**Crystals of three elements: density and volume per atom**

The table lists the density and volume per atom of 11 crystals of three elements, all calculated with PBE in VASP.

```
crystal,structure,density (g/cm³),volume per atom (Å³)
Al5C3N,P6_3mc,2.97,11.50
TmAuB3,Amm2,11.15,11.86
NaTa3O3,P3m1,11.59,12.56
TbGa2O3,P4/mmm,6.01,15.96
KH2Cl3,P6/mmm,2.25,18.11
K2FeO3,P6/mmm,2.37,21.29
NbVS3,P4mm,3.10,25.75
CaYB2,Cmmm,2.25,27.75
TaCl3F,C2/m,3.61,28.18
MgCd2Te3,P-3m1,6.18,28.29
SrTiTe2,R-3m,5.63,28.79
```

SrTiTe2 has the largest volume per atom in the table, 28.79 Å³, while Al5C3N has the smallest, 11.50 Å³. Knowing the density here tells you little about the volume per atom. The relation we use is simple. Density in g/cm³ equals 1.6605 times the mean atomic mass in u, divided by the volume per atom in Å³.